I ran PET-MAD-S 1.6 calculations in UPET for 9 films that contain antimony, and the table gives the resulting surface energy and mean nearest-neighbour distance.

```
crystal           crystal structure    film  surface energy (J/m²)  mean nearest-neighbour distance (Å)
Al2GaSb2As(100)                Imm2   8.6 Å                  0.635                                2.517
GaIn2SbAs2(010)                Imm2  19.3 Å                  0.588                                2.556
Al3Ga2Sb5(11-20)                R3m   4.3 Å                  0.528                                2.611
AlGaInSb3(11-20)               P3m1   8.9 Å                  0.536                                2.677
AuSbTe2(11-20)                  R3m   8.3 Å                  0.325                                2.723
Ge2Sb2Te5(010)                   Cm  12.0 Å                  0.094                                2.786
NaZnSb(100)                  P4/nmm   8.8 Å                  0.447                                2.815
CdSb4(010)                   P2_1/c  12.1 Å                  0.424                                2.840
SrCd2Sb2(11-20)               P-3m1   4.7 Å                  0.516                                2.914
```

There was a general tendency for a larger mean nearest-neighbour distance to go with a lower surface energy. One exception was SrCd2Sb2(11-20): its mean nearest-neighbour distance was larger than that of AuSbTe2(11-20) (2.914 Å against 2.723 Å), yet its surface energy was higher (0.516 J/m² against 0.325 J/m²). Averaged over the 4 crystals that contain gallium, the surface energy was 0.572 J/m². For the others the mean was 0.361 J/m². Al2GaSb2As(100) had the highest surface energy in the table (0.635 J/m²), and Ge2Sb2Te5(010) had the lowest surface energy (0.094 J/m²).